I computed the band gap and mean nearest-neighbour distance of 7 films that contain sulfur at the PBEsol level with GPAW 26.7.0, and the table below summarizes the values.

| crystal | crystal structure | film | band gap (eV) | mean nearest-neighbour distance (Å) |
|---|---|---|---|---|
| BeS(10-10) | wurtzite | 11.8 Å | 3.278 | 2.053 |
| ZnS(10-10) | wurtzite | 9.8 Å | 2.268 | 2.265 |
| Os3Se4S2(001) | – | 9 Å, S at the surface | 0.251 | 2.362 |
| Ag2S(010) | Cmcm | 3.5 Å | 2.111 | 2.370 |
| TiS(11-20) | WC type | 8.1 Å | 0.000 | 2.407 |
| CdHgS2(11-20) | P3m1 | 4.1 Å | 1.886 | 2.441 |
| Pb3SeS2(11-20) | P-3m1 | 6.3 Å | 0.000 | 2.871 |

As a rule, though with some exceptions, I find a smaller band gap for crystals whose mean nearest-neighbour distance is larger. The tendency does not hold for Ag2S(010) and Os3Se4S2(001). The mean nearest-neighbour distance of Ag2S(010) is larger (2.370 Å, against 2.362 Å for Os3Se4S2(001)). Its band gap is larger (2.111 eV, against 0.251 eV). A similar mean nearest-neighbour distance does not imply a similar band gap, as Os3Se4S2(001) and Ag2S(010) show: their mean nearest-neighbour distances are 2.362 Å and 2.370 Å, their band gaps 0.251 eV and 2.111 eV.